# Calculated band gaps of crystals that contain arsenic

This table holds calculated band gaps for 12 crystals that contain arsenic. I ran the calculations in PySCF at the PBEsol0 level. Before the calculations, the crystal structures had been relaxed with PBE. I did not calculate the mean atomic mass. It follows directly from the formula of each crystal.

<table>
<tr><th>crystal</th><th>band gap (eV)</th><th>mean atomic mass (u)</th></tr>
<tr><td>Al4SbAs3 (R3m)</td><td>1.88</td><td>56.81</td></tr>
<tr><td>Al3As2P (Imm2)</td><td>2.86</td><td>43.63</td></tr>
<tr><td>In2SbAs (P3m1)</td><td>0.65</td><td>106.58</td></tr>
<tr><td>Al2GaAs3 (P3m1)</td><td>2.26</td><td>58.08</td></tr>
<tr><td>Al4SbAsP2 (Cm)</td><td>2.07</td><td>45.82</td></tr>
<tr><td>Al2AsP (P-4m2)</td><td>2.60</td><td>39.96</td></tr>
<tr><td>Al4SbAs3 (Pmm2)</td><td>2.22</td><td>56.81</td></tr>
<tr><td>Al4SbAs3 (Cm)</td><td>2.23</td><td>56.81</td></tr>
<tr><td>Al4As3P (Amm2)</td><td>2.72</td><td>45.46</td></tr>
<tr><td>Ga2AsP (P-4m2)</td><td>2.12</td><td>61.34</td></tr>
<tr><td>GaInAs2 (P3m1)</td><td>0.00</td><td>83.60</td></tr>
<tr><td>In4SbAsP2 (Pmm2)</td><td>0.50</td><td>89.74</td></tr>
</table>

Crystals with a larger band gap mostly have a lower mean atomic mass. The tendency does not hold for Al2GaAs3 and Al4SbAsP2. The band gap of Al2GaAs3 is larger (2.26 eV against 2.07 eV), but its mean atomic mass (58.08 u) is higher than that of Al4SbAsP2 (45.82 u). The band gap ranges from 0.00 eV for GaInAs2 to 2.86 eV for Al3As2P.